Crystals of four elements: minimum direct gaps

Here are minimum direct gaps for 13 crystals of four elements. The calculations used MS2 and were carried out in GPAW 26.7.0. The crystal structures were relaxed with PBEsol before these calculations. Unlike the other columns, the mean atomic mass needs no calculation. It is fixed by the formula.

| crystal | minimum direct gap (eV) | mean atomic mass (u) |
|---|---|---|
| Zn3Sn2Te4Se (Cm) | 0.5 | 102 |
| ZnCdTeSe (R3m) | 0.2 | 96 |
| Ga5InAs3P3 (Pm) | 1.1 | 65 |
| AlGaSbP (R3m) | 0.9 | 62 |
| Ba2TiSnO6 (P4/mmm) | 2.5 | 54 |
| Al4SbAs2P (Pm) | 1.3 | 51 |
| Y4ScInN6 (P-6m2) | 1.1 | 50 |
| K4ZnAsP (R3m) | 1.3 | 47 |
| Li2HgGeO4 (C222_1) | 1.8 | 44 |
| KNa2IrF6 (Fm-3m) | 1.8 | 39 |
| SiGeSn2O8 (P2/m) | 1.9 | 39 |
| ZnAl4CdO8 (F-43m) | 3.4 | 30 |
| KNa2ScF6 (Fm-3m) | 5.5 | 24 |

The minimum direct gap ranges from 0.2 eV for ZnCdTeSe to 5.5 eV for KNa2ScF6. A larger minimum direct gap tends to go with a lower mean atomic mass. Ba2TiSnO6 and K4ZnAsP run against this tendency. The minimum direct gap of Ba2TiSnO6 is larger, at 2.5 eV against 1.3 eV. Yet its mean atomic mass is higher, at 54 u against 47 u.